# Results for crystals that contain cobalt: density of states near the Fermi level, bulk modulus and Poisson's ratio

This brief records the density of states near the Fermi level, bulk modulus and Poisson's ratio calculated for 19 crystals that contain cobalt. All values came from r2SCAN calculations run in the unnamed plane-wave code.

| crystal | DOS within 0.2 eV of the Fermi level (states/eV per atom) | bulk modulus (GPa) | Poisson's ratio |
|---|---|---|---|
| NbCo6W (P-6m2) | 0.89 | 285 | 0.283 |
| TiCo6Mo (P-6m2) | 0.79 | 266 | 0.276 |
| TiNbCo6 (P-6m2) | 0.82 | 247 | 0.284 |
| TaCo5 (C2/m) | 0.81 | 206 | 0.318 |
| Al2CoRu (P4/mmm) | 0.46 | 205 | 0.244 |
| Ti3Co4Cu (R-3m) | 0.73 | 202 | 0.394 |
| Al4GaCo5 (P4/mmm) | 0.44 | 200 | 0.233 |
| ZrCo2Si2 (I4/mmm) | 0.44 | 200 | 0.239 |
| NbCo4Mo (C2/m) | 0.74 | 198 | 0.334 |
| TiCo2Si2 (I4/mmm) | 0.48 | 196 | 0.276 |
| MnCo5Pt2 (I4/mmm) | 0.53 | 195 | 0.289 |
| Al3CoNiPt (P4mm) | 0.44 | 194 | 0.314 |
| Al2CoPt (Heusler) | 0.19 | 184 | 0.285 |
| CoGe (CsCl type) | 0.25 | 174 | 0.398 |
| Al3CoRh (P3m1) | 0.66 | 155 | 0.290 |
| CoGe2 (rutile) | 0.44 | 120 | 0.298 |
| LiAl2Co (Heusler) | 0.53 | 119 | 0.230 |
| In4CoPd (P4/mmm) | 0.58 | 94 | 0.339 |
| CoPtH6 (R-3) | 0.07 | 56 | 0.242 |

Sorting by the density of states near the Fermi level did not bring the Poisson's ratio into any clear order here. The highest Poisson's ratio in the table belonged to CoGe (0.398), the lowest to LiAl2Co (0.230).